## Crystals that contain sulfur: density, effective electron mass and mean nearest-neighbour distance

The following table gives density, effective electron mass and mean nearest-neighbour distance for 11 crystals that contain sulfur. Each value is a calculated one. The method is r2SCAN, and the program is VASP.

| crystal | structure | density (g/cm³) | electron mass (mₑ) | mean nearest-neighbour distance (Å) |
|---|---|---|---|---|
| Rb4B4Se9S3 | P1 | 3.70 | 1.29 | 2.298 |
| ZnS | P6_3mc | 4.14 | 0.20 | 2.333 |
| CaS2 | Immm | 2.45 | 0.34 | 2.376 |
| ZnCd2HgS4 | Pm | 5.35 | 0.12 | 2.443 |
| HfTiS4 | Pc | 5.15 | 0.95 | 2.457 |
| GaCdS2Cl | P2/m | 4.04 | 0.23 | 2.470 |
| ZnCd2HgS4 | P3m1 | 5.33 | 0.13 | 2.470 |
| ZrSnTeS3 | P2_1 | 3.63 | 1.03 | 2.471 |
| MgCd2SnS4 | P3m1 | 3.88 | 0.80 | 2.542 |
| Cd4Te2SeS | R3m | 5.45 | 0.09 | 2.678 |
| Cs2Y2Hg2SeS5 | Amm2 | 5.05 | 0.34 | 2.743 |

The effective electron mass tends to fall as the density rises. When the density is higher, the effective electron mass is mostly smaller. HfTiS4 and GaCdS2Cl go against this trend. HfTiS4 has the higher density of the two, 5.15 g/cm³ against 4.04 g/cm³. Yet its effective electron mass is larger: 0.95 mₑ against 0.23 mₑ.